**Minimum direct gap and volume per atom for a set of crystals of space group P2/m**

Please find below the minimum direct gap and volume per atom of 10 crystals of space group P2/m, which I calculated with PBEsol in VASP 6.6.1. The mean atomic mass follows from the formula alone and was not calculated.

| crystal | minimum direct gap (eV) | volume per atom (Å³) | mean atomic mass (u) |
|---|---|---|---|
| CaBrCl | 4.718 | 30.1 | 51.81 |
| MgScSe2I | 1.166 | 27.2 | 70.82 |
| Pb8SeS7 | 0.166 | 26.1 | 122.56 |
| La4Se3O3 | 0.262 | 22.5 | 84.05 |
| Y6ScGaN8 | 0.234 | 13.3 | 47.51 |
| NaCu7O4 | 0.724 | 13.3 | 44.32 |
| KLaZrTiO6 | 2.392 | 12.9 | 41.31 |
| Y2ScGaN4 | 0.417 | 12.4 | 43.56 |
| HfGe3O8 | 1.518 | 10.2 | 43.70 |
| Li2GaInO4 | 2.812 | 9.9 | 32.80 |

There is a general tendency for the volume per atom to be larger where the mean atomic mass is higher. This does not hold for Pb8SeS7 and CaBrCl. The mean atomic mass of Pb8SeS7 is higher, at 122.56 u against 51.81 u, but its volume per atom is smaller, at 26.1 Å³ against 30.1 Å³.

In the table, CaBrCl has the largest volume per atom and Li2GaInO4 the smallest volume per atom, with values of 30.1 Å³ and 9.9 Å³ respectively. Averaged over the 3 crystals that contain selenium, the volume per atom is 25.3 Å³. For the remaining crystals it is 14.6 Å³.